Films that contain vanadium: mean nearest-neighbour distance and surface energy

The mean nearest-neighbour distance and surface energy given here for 8 films that contain vanadium are computed values. They come from PBEsol calculations carried out with the unnamed plane-wave code.

```
crystal        crystal structure    film  mean nearest-neighbour distance (Å)  surface energy (J/m²)
VIr3(311)             Cu3Au type   5.7 Å                                2.547                  3.630
VRu(110)               CsCl type  16.8 Å                                2.521                  2.595
VNi2(100)                   Immm   3.7 Å                                2.345                  2.962
V5S4(101)                   I4/m   5.9 Å                                2.276                  1.811
NbVC2(11-20)               P-6m2   4.4 Å                                1.991                  2.721
TaNbVWO8(100)               Imm2  10.0 Å                                1.902                  1.235
Li2VAlO4(100)               Pmmn  10.1 Å                                1.853                  0.718
NbVO4(100)                  Imm2   3.9 Å                                1.829                  0.459
```

Of all crystals listed, VIr3(311) has the largest mean nearest-neighbour distance (2.547 Å). NbVO4(100) has the smallest mean nearest-neighbour distance (1.829 Å). Crystals with a higher surface energy tend to have a larger mean nearest-neighbour distance. The trend is not strict. Compare VNi2(100) with VRu(110). The surface energy is 2.962 J/m² for VNi2(100) and 2.595 J/m² for VRu(110). The mean nearest-neighbour distance, however, is 2.345 Å for VNi2(100) and 2.521 Å for VRu(110), so that of VNi2(100) is smaller.